Table of densities of states near the Fermi level for crystals of space group R-3m that contain copper

We calculated the densities of states near the Fermi level of 10 crystals of space group R-3m that contain copper with PBEsol. The calculations were run in VASP 6.6.1, and the results are collected in the table below. The crystal structures were relaxed beforehand with PBE, a different method from the one used for the values here. The mean atomic mass is given from the formula of each crystal. No calculation of the structure enters it.

```
crystal	mean atomic mass (u)	DOS within 0.2 eV of the Fermi level (states/eV per atom)
BaGaCu2	83.5	0.515
Al2Co2Cu	47.1	1.126
InCu	89.2	0.409
Co3Cu3Sn2	75.6	1.074
Sc4Al2CuIr	61.2	0.609
Cu3Pd3Sn2	93.4	0.355
AlCu	45.3	0.312
Co2Cu3	61.7	0.914
Al4CuRu	45.4	0.384
Ni3Cu3Sn2	75.5	0.456
```

Sorting the table by the density of states near the Fermi level leaves the mean atomic mass without any clear pattern. For the 3 crystals that contain cobalt, the mean density of states near the Fermi level comes to 1.038 states/eV per atom. The remaining crystals give a mean of 0.434 states/eV per atom.